Below, the distance to the site's neighbours and substitution energy are listed for 10 point defects in crystals that contain germanium. These values were obtained from calculations with PBEsol in Quantum ESPRESSO 7.5.

| crystal | crystal structure | defect | mean distance to neighbours (Å) | substitution energy (eV) |
|---|---|---|---|---|
| NiPdSiGe | Pm | Pb-doped, cell of 32 atoms | 2.74 | 1.31 |
| GeSn | zinc blende | Sb-doped, cell of 32 atoms | 2.70 | 0.64 |
| TiRuGe | P4/nmm | Zn-doped, cell of 24 atoms | 2.69 | 1.50 |
| AlGeP | P3m1 | In-doped, cell of 24 atoms | 2.57 | 1.12 |
| SiGe4Sn3 | P-43m | Al-doped, cell of 32 atoms | 2.51 | -0.14 |
| Si3GeC2 | C222_1 | P-doped, cell of 24 atoms | 2.24 | 0.26 |
| Ge2SiN4 | Pm | S-doped, cell of 28 atoms | 2.21 | 3.64 |
| MgGa2GeN4 | Pmm2 | Bi-doped, +2% biaxial strain in the (001) plane, cell of 32 atoms | 2.21 | 3.60 |
| Si5GeN8 | I-4 | S-doped, cell of 28 atoms | 2.20 | 4.47 |
| Si3Ge2Sn2C3 | P3m1 | B-doped, cell of 30 atoms | 1.94 | -0.65 |

- No clear tendency is found when the substitution energy is compared with the distance to the site's neighbours in this set.
- Averaged over the 3 crystals that contain nitrogen, the distance to the site's neighbours comes to 2.21 Å. The other crystals give a mean of 2.48 Å.
- A clear difference in substitution energy (0.26 eV against 3.60 eV) is found between P-doped Si3GeC2 and Bi-doped MgGa2GeN4, even though their distances to the site's neighbours (2.24 Å and 2.21 Å) are close.

Neutral defects were assumed throughout, with energies referred to exchange of atoms with the pure elements.